Below you find the ionisation energy and surface energy of 10 films with (11-20) faces. None of these values were measured. They were calculated with PBEsol in GPAW.

```
crystal,crystal structure,film,ionisation energy (eV),surface energy (J/m²)
BaAg2S2(11-20),P-3m1,6.5 Å,3.942,0.483
WSiC2(11-20),P3m1,4.6 Å,4.890,2.237
AlGaSbAs(11-20),R3m,10.5 Å,4.856,0.598
AlCoO3(11-20),R-3,7.2 Å,5.905,2.176
ScAlInN3(11-20),P3m1,9.4 Å,4.245,2.190
AlBSbAs(11-20),R3m,5.8 Å,4.274,0.779
GeSe(11-20),R3m,7.8 Å,4.837,0.343
Ga2AsN(11-20),P3m1,7.1 Å,4.938,0.286
Ca2BrN(11-20),R-3m,5.5 Å,2.929,0.958
InCuSe2(11-20),P3m1,6.1 Å,5.079,0.336
```

Sorting the crystals by ionisation energy does not sort them by surface energy. No clear link between the two appears here.